### Calculated Poisson's ratio and shear modulus of crystals of four elements

The following values are calculated, not measured: Poisson's ratio and shear modulus for 15 crystals of four elements, obtained with SevenNet-l3i5 in SevenNet 0.13.0.

| crystal | Poisson's ratio | shear modulus (GPa) |
|---|---|---|
| Ti6TaWC8 (P2/m) | 0.24 | 161.0 |
| LuNbSi2O8 (I-4m2) | 0.32 | 90.3 |
| Al2Ga3InN6 (P31m) | 0.27 | 89.3 |
| Ba3SrZr4O12 (Pm) | 0.27 | 77.7 |
| MnFeNi9Pt (P4mm) | 0.33 | 77.6 |
| Al2Ga4PN5 (P1) | 0.29 | 69.4 |
| Sc2AlBiO6 (R3) | 0.29 | 69.0 |
| Li16Sb2N8O (R-3) | 0.21 | 59.5 |
| YScGaN3 (Cm) | 0.33 | 46.8 |
| CaLaRu2O6 (Fm-3m) | 0.37 | 46.0 |
| Ga4In2As3P3 (Cm) | 0.26 | 33.7 |
| HfTiNiSi2 (I-4m2) | 0.40 | 30.3 |
| Co2NiSn2S2 (C2/m) | 0.34 | 29.2 |
| CdFeIrPb (P4mm) | 0.43 | 17.3 |
| TaPb2AsS6 (C2/m) | 0.38 | 15.9 |

- Of the crystals listed, CdFeIrPb has the highest Poisson's ratio, at 0.43, while Li16Sb2N8O has the lowest, at 0.21.
- As a rule, though not without exceptions, a higher Poisson's ratio goes together with a lower shear modulus in this table.
- An exception is LuNbSi2O8: its Poisson's ratio (0.32) is higher than that of Li16Sb2N8O (0.21), yet its shear modulus (90.3 GPa) is higher than that of Li16Sb2N8O (59.5 GPa).